## The change in volume per atom and maximum gap near the Fermi level of point defects in crystals that contain zinc

Below, the change in volume per atom and maximum gap near the Fermi level of 7 point defects in crystals that contain zinc are shown. These values were obtained from r2SCAN0 calculations in the unnamed code.

| crystal | crystal structure | defect | change in volume (%) | max. gap near the Fermi level (eV) |
|---|---|---|---|---|
| ZnCdSi2As4 | I-4 | Au-doped, cell of 64 atoms | 0.235 | 1.2 |
| Cu2ZnSnS4 | I-4 | Ti-doped, cell of 40 atoms | 0.593 | 1.4 |
| ZnCu2SiTe4 | I-42m | Hg-doped, cell of 32 atoms | 1.223 | 1.8 |
| ZnGeAs2 | I-42d | Pb-doped, cell of 40 atoms | 1.660 | 1.8 |
| ZnTe | P6_422 | Cd-doped, cell of 24 atoms | 1.615 | 2.3 |
| ZnS | P6_3mc | Hg-doped, cell of 32 atoms | 1.699 | 4.0 |
| ZnGa2O4 | spinel | Cd-doped, cell of 56 atoms | 1.306 | 5.6 |

Of all entries, the maximum gap near the Fermi level of Cd-doped ZnGa2O4 is largest (5.6 eV). That of Au-doped ZnCdSi2As4 is smallest (1.2 eV). On the whole, the change in volume per atom is larger in crystals whose maximum gap near the Fermi level is larger. The trend is not without exceptions. Cd-doped ZnGa2O4 is an exception. Its maximum gap near the Fermi level is larger than that of Pb-doped ZnGeAs2 (5.6 eV against 1.8 eV). Yet its change in volume per atom, 1.306 %, is smaller than that of Pb-doped ZnGeAs2, 1.660 %.